### Results for crystals that contain tin: minimum direct gap and density

This table gives computed minimum direct gap and density for 11 crystals that contain tin. The calculations used WC as implemented in SIESTA.

| crystal | structure | minimum direct gap (eV) | density (g/cm³) |
|---|---|---|---|
| MgSnO3 | R-3 | 2.529 | 5.45 |
| SrZr2SnO6 | Cmmm | 2.368 | 5.86 |
| HfSnO4 | Cmmm | 1.914 | 7.99 |
| SnSiO4 | Cmmm | 1.599 | 5.75 |
| ZrGe2SnO6 | P4/mmm | 1.536 | 5.56 |
| Mg2ZrSnO6 | P4/mmm | 1.125 | 4.43 |
| K2Sn2O3 | I2_13 | 1.087 | 4.24 |
| SnC | P6_3mc | 0.916 | 6.63 |
| Ge3Sn3N8 | Pm | 0.509 | 5.65 |
| Si4Sn | Cm | 0.443 | 3.36 |
| ZnCdSnO4 | Imma | 0.314 | 6.59 |

In this set, the density does not follow the minimum direct gap in any clear way. The minimum direct gap spans from 0.314 eV for ZnCdSnO4 to 2.529 eV for MgSnO3. Averaged over the 8 crystals that contain oxygen, the minimum direct gap is 1.559 eV. The other crystals give a mean of 0.623 eV.

Whether every crystal here can be made is not settled by such calculations. Some of them are known only on paper.